Table of transverse speed of sound, volume per atom, formation energy and elastic constant C12 for 7 crystals that contain selenium. The calculations were done in the unnamed code with r2SCAN.

| crystal | transverse speed of sound (km/s) | volume per atom (Å³) | formation energy (eV/atom) | C12 (GPa) |
|---|---|---|---|---|
| Cd2TeSe (R3m) | 1.611 | 32.0 | −0.6455 | 34.63 |
| In2AgBiSe2 (I-4m2) | 1.502 | 31.4 | −0.3242 | 26.40 |
| Zn2TeSe (P-4m2) | 2.231 | 25.6 | −0.6844 | 25.21 |
| AlGaIn2Se6 (P-6m2) | 2.094 | 24.6 | −0.6129 | 68.71 |
| Sn2SeS3 (R-3m) | 2.456 | 24.6 | −0.4883 | 23.43 |
| Nb5Se4 (I4/m) | 2.685 | 19.0 | −0.8021 | 116.23 |
| Ti5Se4 (I4/m) | 2.824 | 18.2 | −1.1863 | 88.91 |

Volume per atom and transverse speed of sound tend to move in opposite directions here: where the volume per atom is larger, the transverse speed of sound is mostly lower. Cd2TeSe and In2AgBiSe2 don't fit this. The volume per atom of Cd2TeSe is larger (32.0 Å³ vs. 31.4 Å³), but its transverse speed of sound of 1.611 km/s is higher than the 1.502 km/s of In2AgBiSe2. The transverse speed of sound runs from 1.502 km/s for In2AgBiSe2 up to 2.824 km/s for Ti5Se4.